## Crystals that contain phosphorus: minimum direct gap and effective electron mass

For 18 crystals that contain phosphorus, the minimum direct gap and effective electron mass were calculated with LDA. The calculations were run in GPAW, and the results are collected in the table below. The geometries used here come from an earlier relaxation with r2SCAN. Mean atomic masses are taken from the formula of each crystal.

<table>
<tr><th>crystal</th><th>structure</th><th>minimum direct gap (eV)</th><th>mean atomic mass (u)</th><th>electron mass (mₑ)</th></tr>
<tr><td>Ga5As2P3</td><td>C2</td><td>1.127</td><td>59</td><td>0.07</td></tr>
<tr><td>GaIn3P4</td><td>Amm2</td><td>0.384</td><td>67</td><td>0.04</td></tr>
<tr><td>MgZnPI</td><td>Pmm2</td><td>1.905</td><td>62</td><td>0.34</td></tr>
<tr><td>AlGeP</td><td>P3m1</td><td>0.975</td><td>44</td><td>0.34</td></tr>
<tr><td>Al4Ga2As3P3</td><td>Pm</td><td>1.307</td><td>47</td><td>0.34</td></tr>
<tr><td>BaHfP2O8</td><td>P-3m1</td><td>4.448</td><td>42</td><td>0.67</td></tr>
<tr><td>AgPO3</td><td>R-3</td><td>1.077</td><td>37</td><td>0.40</td></tr>
<tr><td>BiPO4</td><td>Cmcm</td><td>3.920</td><td>51</td><td>0.54</td></tr>
<tr><td>Ba2TlPCl2</td><td>P-6m2</td><td>0.515</td><td>97</td><td>0.32</td></tr>
<tr><td>Ga5As3P2</td><td>Imm2</td><td>0.809</td><td>64</td><td>0.05</td></tr>
<tr><td>Ga4As3P</td><td>Amm2</td><td>0.576</td><td>67</td><td>0.04</td></tr>
<tr><td>Al6As5P</td><td>Pm</td><td>1.328</td><td>47</td><td>0.31</td></tr>
<tr><td>Al2Ga2SbAs2P</td><td>Aem2</td><td>0.688</td><td>62</td><td>0.14</td></tr>
<tr><td>Al4AsP3</td><td>Amm2</td><td>1.382</td><td>34</td><td>0.30</td></tr>
<tr><td>Al6AsP5</td><td>C222</td><td>1.413</td><td>33</td><td>0.31</td></tr>
<tr><td>Ga3AsP2</td><td>Imm2</td><td>1.181</td><td>58</td><td>0.07</td></tr>
<tr><td>Ga4As3P</td><td>Cm</td><td>0.600</td><td>67</td><td>0.05</td></tr>
<tr><td>Ga3AsP2</td><td>Cm</td><td>0.972</td><td>58</td><td>0.16</td></tr>
</table>

Averaged over the 3 crystals that contain oxygen, the effective electron mass is 0.54 mₑ. The remaining crystals average 0.19 mₑ. A larger effective electron mass usually goes together with a larger minimum direct gap in this table. The tendency does not hold for Ba2TlPCl2 and Ga5As2P3: Ba2TlPCl2 has the larger effective electron mass, 0.32 mₑ against 0.07 mₑ, but a smaller minimum direct gap, 0.515 eV against 1.127 eV. AgPO3 and Al6AsP5 form a second exception. AgPO3 has the larger effective electron mass of the two, at 0.40 mₑ against 0.31 mₑ. Its minimum direct gap, however, is smaller than that of Al6AsP5, at 1.077 eV against 1.413 eV.